# Calculated Fermi velocity and density of states near the Fermi level for crystals of two elements

Here are 8 crystals of two elements with their Fermi velocity and density of states near the Fermi level. The values were calculated with LDA, using Elk 10.4.9. The crystal structures themselves had been relaxed beforehand with a different method, PBEsol.

| crystal | structure | mean Fermi velocity (×10⁵ m/s) | DOS within 0.2 eV of the Fermi level (states/eV per atom) |
|---|---|---|---|
| PrN | rock salt | 0.638 | 3.780 |
| PtRu | R-3m | 4.434 | 1.386 |
| ThAu2 | P6/mmm | 4.760 | 0.618 |
| LiPb | Fd-3m | 6.181 | 0.425 |
| Hg2Ge | antifluorite | 9.479 | 0.376 |
| NbC | rock salt | 8.161 | 0.360 |
| Ag3Sb | Pmm2 | 9.325 | 0.274 |
| HfGe | rock salt | 4.846 | 0.263 |

As a rough guide, the crystals whose Fermi velocity is higher are mostly the ones whose density of states near the Fermi level is lower. An example that does not fit is Hg2Ge, whose Fermi velocity of 9.479 ×10⁵ m/s is higher than the 4.846 ×10⁵ m/s of HfGe, while its density of states near the Fermi level, at 0.376 states/eV per atom, is higher than the 0.263 states/eV per atom of HfGe. Of the crystals in the table, Hg2Ge has the highest Fermi velocity (9.479 ×10⁵ m/s) and PrN the lowest Fermi velocity (0.638 ×10⁵ m/s).